## Point defects in crystals that contain tellurium: maximum atomic spin moment and substitution energy

Given: the maximum atomic spin moment and substitution energy of 7 point defects in crystals that contain tellurium, as calculated with PBEsol in GPAW.

| crystal | crystal structure | defect | max. spin moment of an atom (μB) | substitution energy (eV) |
|---|---|---|---|---|
| Mg4Te3Se | P-4m2 | P-doped, cell of 32 atoms | 0.2 | 2.683 |
| MgTe | Imm2 | Bi-doped, +0.5% biaxial strain in the (110) plane, cell of 32 atoms | 0.2 | 2.654 |
| Al6Te2Se3S | – | Sb-doped, sheet, cell of 36 atoms | 0.2 | 2.380 |
| GaAgTe2 | I-42d | Se-doped, cell of 32 atoms | 0.2 | 2.244 |
| Ba2GeTe2Se2 | P2_1/m | Bi-doped, cell of 28 atoms | 0.2 | 1.644 |
| AlGaTeS2 | Imm2 | I-doped, cell of 30 atoms | 0.1 | 0.798 |
| Mo4Te4SeS3 | – | Ta-doped, sheet, cell of 48 atoms | 0.1 | -0.249 |

The highest substitution energy belongs to P-doped Mg4Te3Se, at 2.683 eV, and the lowest substitution energy to Ta-doped Mo4Te4SeS3, at -0.249 eV. As a tendency, the substitution energy is higher where the maximum atomic spin moment is larger. All defects are neutral. Their energies refer to atoms exchanged with the pure elements.